Crystals that contain strontium: calculated mean nearest-neighbour distance, elastic constant C44 and effective electron mass

We calculated the mean nearest-neighbour distance, elastic constant C44 and effective electron mass of 13 crystals that contain strontium with PBEsol as implemented in GPAW, and the table that follows reports the values obtained.

| crystal | mean nearest-neighbour distance (Å) | C44 (GPa) | electron mass (mₑ) |
|---|---|---|---|
| SrLiAs (P-6m2) | 2.7880 | 19 | 0.8 |
| Sr3HfTi2O9 (P-3m1) | 2.1181 | 119 | 0.6 |
| BaSrTi2O6 (Fm-3m) | 2.1345 | 120 | 0.6 |
| Sr2H2BrCl (P4mm) | 2.6761 | 26 | 0.5 |
| SrF2 (fluorite) | 2.4961 | 31 | 0.5 |
| Sr2PCl (R-3m) | 3.0197 | 21 | 0.4 |
| CsSrI3 (cubic perovskite) | 3.4326 | 3 | 0.3 |
| SrMgO2 (P4/mmm) | 2.3934 | 72 | 0.3 |
| CsSr2AsI2 (P-6m2) | 3.3476 | 14 | 0.3 |
| Sr2InPO6 (Fm-3m) | 1.9712 | 96 | 0.3 |
| Sr2ZnTeO6 (Fm-3m) | 2.1071 | 82 | 0.2 |
| RbSr2AsI2 (P-6m2) | 3.3202 | 14 | 0.2 |
| SrCdSbF (P4/nmm) | 2.7098 | 21 | 0.2 |

The elastic constant C44 spans a range from 3 GPa for CsSrI3 up to 120 GPa for BaSrTi2O6. The elastic constant C44 and the mean nearest-neighbour distance broadly move in opposite directions, so that crystals whose elastic constant C44 is higher usually have a smaller mean nearest-neighbour distance.

An exception to the trend appears when BaSrTi2O6 is compared with Sr2InPO6. The elastic constant C44 of BaSrTi2O6, 120 GPa, is higher than that of Sr2InPO6, 96 GPa, and still its mean nearest-neighbour distance is larger, 2.1345 Å against 1.9712 Å. Splitting the table into the 5 crystals that contain oxygen and the rest, we obtain mean elastic constant C44 values of 98 GPa and 19 GPa, respectively.